### Maximum gap near the Fermi level and maximum shift of a host atom across point defects in crystals that contain phosphorus

Listed here are 12 point defects in crystals that contain phosphorus, each with its maximum gap near the Fermi level and maximum shift of a host atom as calculated in VASP at the r2SCAN level.

| crystal | crystal structure | defect | max. gap near the Fermi level (eV) | max. shift of a host atom (Å) |
|---|---|---|---|---|
| Al5AsP4 | I-4 | Al interstitial, cell of 41 atoms | 1.71 | 0.166 |
| Ga2InP3 | P3m1 | O interstitial, cell of 25 atoms | 1.35 | 0.465 |
| GaInAsP | Pm | Ga vacancy (site 3 of 3), cell of 23 atoms | 0.69 | 0.302 |
| Al8As5P3 | Pm | Al-on-As antisite (site 3 of 5), cell of 32 atoms | 0.24 | 0.129 |
| AlIn2As2P | Imm2 | As-on-In antisite, cell of 30 atoms | 0.76 | 0.053 |
| Al2AsP | Cm | P interstitial, cell of 37 atoms | 0.74 | 0.484 |
| TiP2S6 | Fdd2 | Ti vacancy, cell of 35 atoms | 1.18 | 1.333 |
| LiZnP | half-Heusler | Li-on-Zn antisite, cell of 24 atoms | 1.61 | 0.043 |
| Mg3P2 | P-3m1 | O interstitial, cell of 31 atoms | 1.69 | 0.579 |
| GaAlP2 | P3m1 | P vacancy (next to 1 Al and 3 Ga), cell of 35 atoms | 1.01 | 0.188 |
| Ba2TlPCl2 | P-6m2 | Tl-on-Ba antisite, cell of 24 atoms | 0.40 | 1.649 |
| In2AsP | R3m | Li interstitial, cell of 29 atoms | 0.50 | 0.072 |

Looking at the maximum shift of a host atom, the values span from 0.043 Å for the Li-on-Zn antisite in LiZnP to 1.649 Å for the Tl-on-Ba antisite in Ba2TlPCl2. Knowing the maximum gap near the Fermi level of a crystal here does not tell you much about its maximum shift of a host atom, since the two are not related in any obvious way. For the 6 crystals that contain arsenic, the maximum shift of a host atom averages 0.201 Å, whereas the other crystals come to 0.710 Å on average.